Here are 13 crystals with the Heusler structure with their volume per atom and Fermi velocity. The values come from LDA calculations run in GPAW.

| crystal | volume per atom (Å³) | mean Fermi velocity (×10⁵ m/s) |
|---|---|---|
| MnFe2Si | 10.3 | 1.3 |
| TiGaFe2 | 11.6 | 2.0 |
| Li2CuAs | 12.6 | 5.9 |
| MgInNi2 | 13.6 | 6.1 |
| VRuGe2 | 13.6 | 4.1 |
| LiGaAg2 | 14.6 | 12.6 |
| RuWMo2 | 14.7 | 3.8 |
| ZrInCu2 | 15.4 | 7.0 |
| NbWMo2 | 15.5 | 6.9 |
| MgAlAg2 | 16.0 | 13.0 |
| LiIn2Pt | 16.7 | 11.0 |
| MgInAg2 | 17.5 | 14.0 |
| LuPd2Pb | 18.3 | 6.2 |

The volume per atom ranges from 10.3 Å³ for MnFe2Si up to 18.3 Å³ for LuPd2Pb. Broadly, the crystals with a larger volume per atom are the ones with a higher Fermi velocity, though there are exceptions. One exception is LuPd2Pb compared with LiGaAg2: the volume per atom of LuPd2Pb is larger (18.3 Å³ against 14.6 Å³), but its Fermi velocity is lower, at 6.2 ×10⁵ m/s against 12.6 ×10⁵ m/s. RuWMo2 and MgInNi2 are another exception: RuWMo2 has the larger volume per atom (14.7 Å³ against 13.6 Å³), but its Fermi velocity is lower (3.8 ×10⁵ m/s against 6.1 ×10⁵ m/s). With 14.6 Å³ and 14.7 Å³, LiGaAg2 and RuWMo2 are almost level in volume per atom. Their Fermi velocity is another matter: 12.6 ×10⁵ m/s against 3.8 ×10⁵ m/s. Volumes from LDA are typically slightly too small, so the densities are slightly overestimated.